Crystals of space group Amm2: volume per atom and density of states at the Fermi level

For 9 crystals of space group Amm2 we computed the volume per atom and density of states at the Fermi level with PBEsol in VASP, and the results are collected in the table.

```
crystal	volume per atom (Å³)	DOS at the Fermi level (states/eV per atom)
Cr2MoCN2	8.61	0.576
NiCu5Sn2	13.58	0.384
Ti2S3O	16.18	0.071
Hf3Ti3Al2Ni	17.44	1.120
Hf3Ti3Al2Pt	18.15	0.959
Hf3Ti3Al2Au	18.37	0.889
CaZrSi2	19.52	0.471
SrZrSi2	21.95	0.517
BaZrSi2	24.89	0.624
```

The density of states at the Fermi level spans the range from 0.071 states/eV per atom for Ti2S3O to 1.120 states/eV per atom for Hf3Ti3Al2Ni. The density of states at the Fermi level does not follow the volume per atom in any clear way across these crystals. If we split the table into the 3 crystals that contain hafnium and the rest, the mean density of states at the Fermi level comes out at 0.989 states/eV per atom and 0.441 states/eV per atom respectively. The density of states at the Fermi level rises step by step in the series CaZrSi2 0.471 states/eV per atom, SrZrSi2 0.517 states/eV per atom, BaZrSi2 0.624 states/eV per atom, where only one element changes, each time to the one below it in the same group.